For 12 films with (110) faces, we calculated the work function and density of states near the Fermi level with PBE as implemented in VASP 6.6.1. The geometries come from an earlier relaxation with PBEsol.

| crystal | crystal structure | film | work function (eV) | DOS within 0.2 eV of the Fermi level (states/eV per atom) |
|---|---|---|---|---|
| MnNi2Sb(110) | Heusler | 8.4 Å | 4.365 | 0.6 |
| Al2NiRu(110) | – | 10 Å, Al at the surface | 4.801 | 0.5 |
| AlGa2Co4Sn(110) | – | 8 Å, Sn at the surface | 4.498 | 0.6 |
| MgSc2Al(110) | Heusler | 7.3 Å | 3.960 | 0.9 |
| CoNiSiGe(110) | Pmm2 | 4.4 Å | 4.782 | 0.8 |
| AlRu(110) | CsCl type | 6.3 Å | 4.694 | 0.9 |
| Mn2CoAu(110) | P4/mmm | 6.3 Å | 4.488 | 0.7 |
| MgNi(110) | CsCl type | 12.8 Å | 3.907 | 0.5 |
| Au(110) | fcc | 13.0 Å | 4.944 | 0.3 |
| InB2N3(110) | – | 8 Å, In at the surface | 3.904 | 0.3 |
| RuOsB4(110) | Pmm2 | 4.9 Å | 5.323 | 0.4 |
| TiAl(110) | Pmmm | 9.5 Å | 4.283 | 1.1 |

We find no clear link between the work function and the density of states near the Fermi level in this set.